Calculated elastic constant C12, elastic constant C44 and elastic constant C33 for crystals that contain magnesium

The table lists 8 crystals that contain magnesium with their elastic constant C12, elastic constant C44 and elastic constant C33. We calculated these values with revPBE+D3, using SIESTA.

| crystal | C12 (GPa) | C44 (GPa) | C33 (GPa) |
|---|---|---|---|
| MgCd2Te2Se (P3m1) | 35 | 8 | 61.9 |
| MgI2 (R-3m) | 17 | 9 | 33.6 |
| MgCl2 (R-3m) | 18 | 9 | 28.6 |
| MgHg2Te2Se (P3m1) | 43 | 9 | 59.8 |
| MgBr2 (R-3m) | 21 | 10 | 35.5 |
| MgZn2Te2Se (P3m1) | 35 | 11 | 78.6 |
| MgSiAs2 (I-42d) | 41 | 45 | 67.3 |
| MgSiN2 (I-42d) | 84 | 168 | 195.0 |

In most cases, the crystals with a higher elastic constant C33 also have a higher elastic constant C12. The trend does not hold for MgZn2Te2Se and MgHg2Te2Se. MgZn2Te2Se has an elastic constant C33 of 78.6 GPa, which is higher than the 59.8 GPa of MgHg2Te2Se. Its elastic constant C12 of 35 GPa is still lower than the 43 GPa of MgHg2Te2Se. The elastic constant C33 reaches its maximum of 195.0 GPa for MgSiN2. Its minimum, 28.6 GPa, belongs to MgCl2.